# Calculated defect formation energy, maximum shift of a host atom and outward shift of the neighbours for calcium vacancies

Using UPET, the defect formation energy, maximum shift of a host atom and outward shift of the neighbours of the 9 calcium vacancies collected in this table were computed with PET-OMat-S.

| crystal | crystal structure | defect | defect formation energy (eV) | max. shift of a host atom (Å) | mean outward shift of neighbours (Å) |
|---|---|---|---|---|---|
| CaMgH4 | P2_1/m | Ca vacancy, cell of 23 atoms | 3.2 | 1.9 | 0.49 |
| Ca2Al3As3 | P4mm | Ca vacancy (next to 8 Al and 4 As), cell of 31 atoms | 1.1 | 0.4 | -0.21 |
| CaPb3 | Cu3Au type | Ca vacancy, cell of 31 atoms | 1.6 | 0.1 | -0.11 |
| K3Ca2SbO6 | Fddd | Ca vacancy, cell of 23 atoms | 8.2 | 0.2 | 0.18 |
| CaBe2Ge2 | P4/nmm | Ca vacancy, cell of 29 atoms | 2.7 | 0.1 | -0.03 |
| Ca2Si3C | R32 | Ca vacancy (next to 4 C, 6 Ca and 10 Si), cell of 23 atoms | 1.3 | 0.2 | -0.02 |
| CaF2 | I4/mmm | Ca vacancy, +1% biaxial strain in the (001) plane, cell of 23 atoms | 13.4 | 0.2 | 0.18 |
| CaZrIn3Sn3 | P4mm | Ca vacancy, cell of 31 atoms | 1.6 | 0.2 | -0.10 |
| CaGe2 | R-3m | Ca vacancy, cell of 23 atoms | 2.4 | 0.1 | -0.01 |

Moving to entries with a higher defect formation energy, one usually finds that the outward shift of the neighbours is larger as well. One deviation concerns the Ca vacancy in CaPb3 and the Ca vacancy in Ca2Si3C, where the defect formation energy is higher for the Ca vacancy in CaPb3 (1.6 eV, compared with 1.3 eV for the Ca vacancy in Ca2Si3C) but the outward shift of the neighbours of the Ca vacancy in CaPb3 (-0.11 Å) is smaller than that of the Ca vacancy in Ca2Si3C (-0.02 Å). Among these crystals, the Ca vacancy in CaF2 has the highest defect formation energy, 13.4 eV, and the Ca vacancy in Ca2Al3As3 the lowest defect formation energy, 1.1 eV. For each defect, the energy refers to a neutral defect and to atoms exchanged with the pure elements.